**Calculated mean nearest-neighbour distance and density for crystals of space group Immm**

Here are 10 crystals of space group Immm with their mean nearest-neighbour distance and density. The values were calculated with PBE+D3(BJ), using VASP. The mean atomic mass is not a result of the calculations. It follows directly from the formula.

```
crystal    mean nearest-neighbour distance (Å)  mean atomic mass (u)  density (g/cm³)
Bi2Se3                                   2.939                 131.0            8.040
In3Sb2N                                  2.579                 100.3            7.391
Rb2CdI3Cl                                3.064                  99.9            4.102
PdAsSe                                   2.650                  86.8            8.043
Ag5I2F3                                  2.517                  85.0            7.357
Rb2CdICl3                                2.826                  73.8            3.400
IrP4                                     2.339                  63.2            7.069
TaInF5                                   2.029                  55.8            4.691
RuCl2O                                   2.114                  47.0            4.246
YF3                                      2.254                  36.5            4.041
```

On the whole, the mean nearest-neighbour distance goes up with the mean atomic mass: where the mean atomic mass is higher, the mean nearest-neighbour distance is mostly larger too. An example that does not fit is In3Sb2N, whose mean atomic mass of 100.3 u is higher than the 73.8 u of Rb2CdICl3, while its mean nearest-neighbour distance, at 2.579 Å, is smaller than the 2.826 Å of Rb2CdICl3. The mean nearest-neighbour distance is largest for Rb2CdI3Cl (3.064 Å) and smallest for TaInF5 (2.029 Å).